Crystals that contain tin: band gaps

The table below gives the band gaps of 9 crystals that contain tin, calculated with TPSS in VASP. Each structure had first been relaxed with PBEsol. The mean atomic mass requires no calculation, being determined by the formula.

```
crystal              band gap (eV)  mean atomic mass (u)
ZrSnPb2O6 (Amm2)               2.4                    72
SnSiO3 (R-3)                   1.9                    39
ZnSnN2 (R3m)                   0.0                    53
TiSnPb2O6 (P4mm)               1.7                    68
AuPdSn8 (C222)                 0.0                   125
Zr2SnPbO8 (Cmm2)               1.6                    53
Fe13Sn3 (Pm-3m)                0.0                    68
GeSnO4 (Cmmm)                  1.2                    43
Ba3ZrSn2O9 (P4/mmm)            1.7                    59
```

No clear pattern links the band gap to the mean atomic mass in these data.